# Calculation results for crystals that contain zinc, volume per atom and minimum direct gap

VASP 6.6.1 was used with RPBE+D3 to calculate the volume per atom and minimum direct gap of 8 crystals that contain zinc. The table gives the results. Mean atomic mass depends only on the formula. It is not a result of the calculations.

```
crystal         structure  volume per atom (Å³)  minimum direct gap (eV)  mean atomic mass (u)
Mg2Zn4Te3Se3         P3m1                 27.15                      0.8                 77.49
MgZn2CdTe4             Pm                 31.75                      1.1                 97.23
MgZn2O3             I-4m2                 12.41                      1.5                 33.84
MgZn2CdS4              Pm                 21.74                      2.1                 49.46
ZnS           zinc blende                 19.58                      2.3                 48.72
Mg3ZnO4              R-3m                  9.74                      3.2                 25.29
Mg3ZnO4             Pm-3m                  9.75                      3.3                 25.29
Mg3ZnO4            P4/mmm                  9.75                      3.4                 25.29
```

Where the minimum direct gap is larger, the mean atomic mass is mostly lower. MgZn2CdTe4 is an exception. Its minimum direct gap is larger than that of Mg2Zn4Te3Se3, 1.1 eV against 0.8 eV. Yet its mean atomic mass is higher, 97.23 u against 77.49 u.

The crystals that contain oxygen number 4. They have a mean minimum direct gap of 2.9 eV. For the rest it is 1.6 eV. The minimum direct gap ranges from 0.8 eV for Mg2Zn4Te3Se3 to 3.4 eV for Mg3ZnO4 (P4/mmm).